Listed below are the ionisation energy and minimum direct gap of 12 films that contain silver, as calculated with LDA in CP2K. These calculations start from structures that had already been relaxed with PBEsol.

```
crystal,crystal structure,film,ionisation energy (eV),minimum direct gap (eV)
Ag2Te(010),P2_1/c,4.4 Å,4.457,0.25
Ag3SnP7(010),P2_1/m,16.5 Å,5.304,0.26
AgAsPI(110),Pmm2,5.5 Å,5.053,0.28
CaAgSb(010),Pnma,6.8 Å,4.458,0.33
Ag2O(111),Pn-3m,8.1 Å,5.533,0.55
Ag2GeS3(100),Cmc2_1,11.7 Å,5.748,0.97
AlAgO2(11-20),R-3m,4.3 Å,5.558,1.45
Ag2S(100),Cmcm,4.7 Å,5.856,2.05
InAgS2(11-20),P3m1,4.1 Å,6.021,2.09
Ag5Br2Cl3(100),Immm,3.9 Å,6.515,2.24
AgHF2(11-20),R-3m,3.7 Å,6.734,2.26
NaAgCl2(110),P4/mmm,11.0 Å,5.299,2.37
```

Across the table, a higher ionisation energy is mostly found in crystals whose minimum direct gap is larger. One exception is NaAgCl2(110): its minimum direct gap is larger than that of Ag2GeS3(100) (2.37 eV against 0.97 eV), yet its ionisation energy is lower, at 5.299 eV against 5.748 eV. CaAgSb(010) and Ag3SnP7(010) form a further exception. The minimum direct gap of CaAgSb(010), 0.33 eV, is larger than the 0.26 eV of Ag3SnP7(010), whereas the ionisation energy of CaAgSb(010), 4.458 eV, is lower than the 5.304 eV of Ag3SnP7(010).